We calculated the Poisson's ratio and lattice parameter a of 9 crystals of space group R3m that contain carbon with PET-OMAD-S. The runs were done in UPET. The table shows the results.

| crystal | Poisson's ratio | a (Å) |
|---|---|---|
| Si7SnC8 | 0.1949 | 3.137 |
| Zr2Ti2CN3 | 0.2418 | 3.122 |
| TiTaVC2 | 0.2629 | 3.034 |
| Zr3CN | 0.2685 | 3.282 |
| Mo2Si5C7 | 0.2960 | 3.084 |
| VWCN | 0.2964 | 3.022 |
| HfNbSiC | 0.3475 | 3.165 |
| NbVC2 | 0.3714 | 3.297 |
| HfWSiC | 0.4375 | 3.119 |

No clear tendency connects the Poisson's ratio with the lattice parameter a in these crystals. The largest value of the lattice parameter a is 3.297 Å, for NbVC2. The smallest is 3.022 Å, for VWCN.